Crystals that contain lithium and their density, formation energy and mean nearest-neighbour distance

This table collects density, formation energy and mean nearest-neighbour distance for 6 crystals that contain lithium, each calculated with SevenNet-l3i5 in SevenNet 0.13.0.

```
crystal	structure	density (g/cm³)	formation energy (eV/atom)	mean nearest-neighbour distance (Å)
Li3Ta2NbO9	P-3m1	5.4	-2.4971	2.0709
Li2ScInO4	I-4m2	4.5	-2.3435	2.1457
LiEuO2	R-3m	4.8	-2.3037	1.9579
LiGaO2	Pna2_1	4.0	-2.0327	1.9013
Li2HCl	R-3m	1.6	-1.0273	2.3398
Li2VSe2	Fmm2	3.6	-0.7987	2.5044
```

Li2VSe2 and Li3Ta2NbO9 mark the two ends of the range in formation energy, with -0.7987 eV/atom and -2.4971 eV/atom. As a rule, the entries with a higher density are those with a lower formation energy. Compare LiEuO2 with Li2ScInO4. LiEuO2 has the higher density, 4.8 g/cm³ against 4.5 g/cm³, and still its formation energy of -2.3037 eV/atom is higher than the -2.3435 eV/atom of Li2ScInO4.